## Maximum gap near the Fermi level and maximum atomic spin moment: values for point defects in crystals that contain aluminium

The table below gives the maximum gap near the Fermi level and maximum atomic spin moment of 13 point defects in crystals that contain aluminium, all calculated with WC in SIESTA. The crystal structures had previously been relaxed with PBEsol.

| crystal | crystal structure | defect | max. gap near the Fermi level (eV) | max. spin moment of an atom (μB) |
|---|---|---|---|---|
| Al3GaO6 | R3 | Al vacancy (site 2 of 3), cell of 39 atoms | 4.366 | 0.4 |
| AlF3 | R-3c | F vacancy, cell of 31 atoms | 4.868 | 0.3 |
| InAlN2 | P3m1 | In vacancy, cell of 35 atoms | 0.594 | 0.6 |
| LiAlS2 | P3m1 | Al vacancy, cell of 35 atoms | 1.407 | 0.5 |
| LuAl3O6 | R3 | Lu vacancy, cell of 39 atoms | 4.819 | 0.4 |
| Al3InO6 | R3 | Al vacancy (site 1 of 3), cell of 39 atoms | 3.323 | 0.4 |
| Al4As3P | P-43m | As interstitial, cell of 65 atoms | 0.244 | 0.5 |
| ScAlO3 | R3 | Mn-doped, cell of 40 atoms | 1.342 | 3.5 |
| AlCuSe2 | I-42d | Cu-on-Al antisite, cell of 32 atoms | 1.168 | 0.0 |
| LiAlO2 | P4_12_12 | Co-doped, cell of 32 atoms | 1.482 | 2.8 |
| AlGaAg2S4 | I-4 | Ag-on-S antisite, cell of 32 atoms | 1.105 | 0.2 |
| Li2AlFeO4 | Pmn2_1 | Li vacancy, cell of 31 atoms | 1.181 | 3.8 |
| AlCuO2 | R-3m | Cd-doped, cell of 28 atoms | 1.905 | 0.1 |

No consistent connection between the maximum gap near the Fermi level and the maximum atomic spin moment can be seen among these crystals.